**Bulk modulus, linear thermal expansion coefficient at 300 K, volume per atom and Grüneisen parameter of crystals of space group Pnma that contain silicon**

The table holds calculated bulk modulus, linear thermal expansion coefficient at 300 K, volume per atom and Grüneisen parameter for 10 crystals of space group Pnma that contain silicon. The method was PBEsol, and the program was VASP 6.6.1.

| crystal | bulk modulus (GPa) | linear thermal expansion at 300 K (×10⁻⁶/K) | volume per atom (Å³) | Grüneisen parameter at 300 K |
|---|---|---|---|---|
| TaPtSi | 244 | 7.94 | 14.924 | 2.3 |
| HfPtSi | 210 | 7.61 | 15.748 | 2.0 |
| ScPdSi | 138 | 11.43 | 16.123 | 2.0 |
| TiPtSi | 206 | 7.56 | 14.541 | 1.9 |
| HfPdSi | 186 | 7.91 | 15.733 | 1.8 |
| LuPtSi | 155 | 8.92 | 17.410 | 1.8 |
| TiPdSi | 182 | 8.11 | 14.453 | 1.7 |
| HfNiSi | 187 | 7.93 | 14.230 | 1.7 |
| HfFeSi | 198 | 6.51 | 14.110 | 1.5 |
| Sr2Si | 31 | 16.49 | 32.083 | 1.2 |

As a rule, the bulk modulus is lower in the crystals whose linear thermal expansion coefficient at 300 K is larger. The rule is not strict. The trend fails for TaPtSi and HfFeSi. Their linear thermal expansion coefficient at 300 K values are 7.94 ×10⁻⁶/K and 6.51 ×10⁻⁶/K. Their bulk modulus values are 244 GPa and 198 GPa. The bulk modulus of TaPtSi is higher, although its linear thermal expansion coefficient at 300 K is larger. In the series HfNiSi 187 GPa, HfPdSi 186 GPa, HfPtSi 210 GPa, one element moves down its group. The bulk modulus shows no steady rise or fall. 4 crystals in the table contain platinum. Their mean bulk modulus is 204 GPa. The other crystals have a mean bulk modulus of 154 GPa.